**Calculated elastic constant C11, elastic constant C12, shear modulus and elastic constant C44 of crystals of three elements**

We consider 7 crystals of three elements. Their elastic constant C11, elastic constant C12, shear modulus and elastic constant C44 were calculated at the MACE-MPA-0+D3(BJ) level with MACE and are listed in the table.

| crystal | structure | C11 (GPa) | C12 (GPa) | shear modulus (GPa) | C44 (GPa) |
|---|---|---|---|---|---|
| SrSnO3 | cubic perovskite | 293 | 75.2 | 89.07 | 77.90 |
| GaAlSb2 | P-4m2 | 101 | 26.4 | 26.13 | 36.42 |
| MgZn4O5 | R3m | 211 | 107.1 | 41.49 | 35.60 |
| Sr4Sb2O | I4/mmm | 91 | 21.7 | 28.93 | 22.85 |
| Cu2ICl | P4mm | 66 | 16.9 | 11.37 | 9.47 |
| GaTlS2 | P3m1 | 67 | 21.6 | 16.50 | 8.30 |
| GaCuS2 | R-3m | 107 | 43.9 | 20.96 | 6.53 |

Among these crystals, SrSnO3 has the highest elastic constant C44, 77.90 GPa, and GaCuS2 the lowest, 6.53 GPa. A higher elastic constant C44 is mostly accompanied by a higher shear modulus in this set, though not in every case. An example that departs from the trend is Cu2ICl. Its elastic constant C44 of 9.47 GPa lies above the 6.53 GPa of GaCuS2, yet its shear modulus is lower: 11.37 GPa against 20.96 GPa. Averaged over the 3 crystals that contain oxygen, the elastic constant C44 is 45.45 GPa. For the remaining crystals, the average is 15.18 GPa.